### Table of shear modulus, density, Debye temperature and formation energy for crystals that contain antimony

All values in the table come from MACE-MPA-0 calculations in MACE, and they cover the shear modulus, density, Debye temperature and formation energy of 9 crystals that contain antimony.

| crystal | structure | shear modulus (GPa) | density (g/cm³) | elastic Debye temperature (K) | formation energy (eV/atom) |
|---|---|---|---|---|---|
| Al4SbP3 | Amm2 | 37.92 | 2.97 | 420.92 | -0.46 |
| Na6BiSbO8 | P2 | 39.50 | 4.69 | 405.01 | -1.65 |
| Ga2SbP | P-4m2 | 32.19 | 4.86 | 291.89 | -0.25 |
| K2BiSbO6 | R3 | 27.93 | 4.97 | 307.48 | -1.56 |
| AlCuSb2P2 | C2 | 20.60 | 5.06 | 240.37 | 0.03 |
| Nb2Cd3Sb4 | P-43m | 15.70 | 6.19 | 171.88 | 0.16 |
| In3SbN2 | Imm2 | 23.29 | 6.64 | 229.22 | 0.14 |
| Sr2Pd4SbAs2P | P4mm | 25.89 | 7.25 | 230.09 | -0.77 |
| CoSb2 | Pa-3 | 37.70 | 8.28 | 261.50 | -0.07 |

Of all the crystals here, Al4SbP3 has the highest Debye temperature (420.92 K) and Nb2Cd3Sb4 the lowest (171.88 K). Where the shear modulus is higher, the Debye temperature tends to be higher too. CoSb2 and K2BiSbO6 go the other way. The shear modulus is 37.70 GPa for CoSb2 and 27.93 GPa for K2BiSbO6, so higher for CoSb2, but the Debye temperature of CoSb2 is lower, 261.50 K against 307.48 K. With 37.92 GPa for Al4SbP3 and 37.70 GPa for CoSb2, the shear modulus is close, but the Debye temperature comes out at 420.92 K and 261.50 K respectively.